Calculated density and volume per atom of crystals of space group P-3m1

Calculated values of the density and volume per atom are presented for 11 crystals of space group P-3m1. The calculations were carried out with UPET 0.3.1 at the PET-OMat-S level. The mean atomic mass requires no calculation, as it is fixed by the chemical formula.

| crystal | density (g/cm³) | volume per atom (Å³) | mean atomic mass (u) |
|---|---|---|---|
| W2Mo | 16.0 | 16.044 | 155 |
| In2Au9Sn | 15.3 | 19.231 | 177 |
| W2Te | 14.7 | 18.663 | 165 |
| NiRu | 10.6 | 12.512 | 80 |
| FeAuTe2 | 9.9 | 21.223 | 127 |
| Cr4WMo3N8 | 8.9 | 9.280 | 49 |
| ZrNb2N3 | 7.8 | 11.389 | 53 |
| Co2NiGe6 | 7.4 | 15.185 | 68 |
| ZrTi | 5.7 | 20.425 | 70 |
| Sc5FeN6 | 4.7 | 10.793 | 30 |
| Ti5VC4 | 4.7 | 12.038 | 34 |

On the whole, the data show a positive tendency, with a larger volume per atom mostly found alongside a higher mean atomic mass. Comparing W2Mo with ZrTi illustrates a departure from the trend. With a mean atomic mass of 155 u against 70 u, W2Mo might be expected to follow the pattern, yet its volume per atom of 16.044 Å³ is smaller than the 20.425 Å³ found for ZrTi.